Computed minimum direct gaps of some crystals of four elements

Using GPAW, the minimum direct gaps of 8 crystals of four elements were calculated with GLLB-SC. The results are set out in the table below. All structures had first been relaxed with rev-vdW-DF2, and the calculations were then done on them. The mean atomic mass needs no calculation of this kind, since it follows from the formula alone.

```
crystal	structure	minimum direct gap (eV)	mean atomic mass (u)
PbBi2Sb2Te7	P3m1	0.522	146.82
SnBi2Sb2Te7	P3m1	0.438	139.45
GeBi2Sb2Te7	P3m1	0.557	135.61
SrPbAsI	R3m	2.459	124.16
ScGe2SbSe5	P3m1	1.079	78.54
Mo4TeSe4S3	Pm	1.493	76.96
GaB2PN2	Cm	2.128	25.06
AlB3P2N2	P3m1	0.268	18.67
```

The mean atomic mass and the minimum direct gap of these crystals do not appear to be related in any clear way.